Minimum direct gap, electron affinity, mean nearest-neighbour distance and surface energy for a set of films with (001) faces

Each row holds one of 14 films with (001) faces, together with its minimum direct gap, electron affinity, mean nearest-neighbour distance and surface energy. The values come from r2SCAN calculations run in the unnamed plane-wave code.

| crystal | crystal structure | film | minimum direct gap (eV) | electron affinity (eV) | mean nearest-neighbour distance (Å) | surface energy (J/m²) |
|---|---|---|---|---|---|---|
| Ga2O3(001) | C2/m | 5.6 Å | 2.06 | 5.0 | 1.83 | 0.934 |
| Ca2PN3(001) | Cmce | 11.2 Å | 2.93 | 1.3 | 1.88 | 1.267 |
| LiAgF4(001) | P2_1/c | 12.1 Å | 0.90 | 8.0 | 1.89 | 0.231 |
| RuWO4(001) | P-42_1m | 17.0 Å | 0.30 | 5.5 | 1.89 | 1.792 |
| TiO2(001) | I4_1/amd | 11.9 Å | 2.16 | 4.7 | 1.93 | 1.286 |
| HfO2(001) | rutile | 4.8 Å | 3.07 | 1.9 | 1.99 | 2.515 |
| ZrO2(001) | Pnma | 9.7 Å | 4.55 | 1.9 | 2.00 | 0.857 |
| CdO(001) | P4_2/mnm | 5.4 Å | 0.74 | 4.8 | 2.14 | 1.097 |
| ZnSb(001) | Pbca | 8.1 Å | 0.93 | 4.0 | 2.60 | 0.349 |
| RbF(001) | rock salt | 5.7 Å | 5.61 | 0.4 | 2.73 | 0.187 |
| Li9Bi2Sb(001) | Immm | 14.0 Å | 1.22 | 2.8 | 2.77 | 0.541 |
| InSb(001) | Pa-3 | 7.9 Å | 0.97 | 3.9 | 2.81 | 0.331 |
| PbSe(001) | rock salt | 9.4 Å | 1.08 | 3.5 | 2.99 | 0.284 |
| RbCl(001) | rock salt | 6.7 Å | 5.49 | 0.8 | 3.25 | 0.130 |

- Sorting by electron affinity brings out a trend: the minimum direct gap is mostly smaller where the electron affinity is larger, even if not in every case.
- Not every pair follows this. Ga2O3(001) has a larger electron affinity than ZnSb(001), 5.0 eV against 4.0 eV, yet its minimum direct gap is larger: 2.06 eV against 0.93 eV.
- The largest minimum direct gap in the table belongs to RbF(001), at 5.61 eV, and the smallest to RuWO4(001), at 0.30 eV.
- For the crystals that contain antimony, 3 in number, the mean minimum direct gap is 1.04 eV. The rest come to 2.63 eV.